### Mean nearest-neighbour distance and density for a set of crystals that contain nitrogen

This section collects mean nearest-neighbour distance and density for 12 crystals that contain nitrogen. The values are results of TPSS calculations carried out with VASP 6.6.1. Note on the table: the mean atomic mass follows from the formula and is not an output of the calculations.

```
crystal,mean nearest-neighbour distance (Å),mean atomic mass (u),density (g/cm³)
YInN2 (R3m),2.21,57.9,5.59
AlIn3Sb3N (R3m),2.35,93.8,5.60
Ti2NbVN4 (R3m),2.11,37.0,6.35
Ba2CaN2 (I4/mmm),2.49,68.6,4.41
YInN2 (R-3m),2.39,57.9,7.01
V4CN3 (Pm-3m),2.06,32.2,6.11
Hf3N4 (Fd-3m),2.12,84.5,10.58
ZrMoN2 (P-6),2.11,53.8,7.56
In4AsN3 (Pmm2),2.25,72.0,6.44
Ge3N4 (I-43d),1.88,39.1,5.53
Zr2TiN3 (P-3m1),2.23,45.4,6.69
InBN2 (P3m1),1.71,38.4,5.99
```

The mean nearest-neighbour distance ranges from 1.71 Å for InBN2 to 2.49 Å for Ba2CaN2. There is a general tendency for the mean atomic mass to be higher in crystals whose mean nearest-neighbour distance is larger.

Against this trend, YInN2 (R-3m) has a larger mean nearest-neighbour distance than Hf3N4 (2.39 Å versus 2.12 Å), and still the mean atomic mass of YInN2 (R-3m) is lower: 57.9 u against 84.5 u. The comparison of Ti2NbVN4 with Ge3N4 also runs against the tendency. Although the mean nearest-neighbour distance of Ti2NbVN4 is larger (2.11 Å against 1.88 Å), its mean atomic mass of 37.0 u is lower than the 39.1 u found for Ge3N4. Although In4AsN3 and Zr2TiN3 are very close in mean nearest-neighbour distance, at 2.25 Å and 2.23 Å, their values of the mean atomic mass, 72.0 u and 45.4 u, are clearly apart.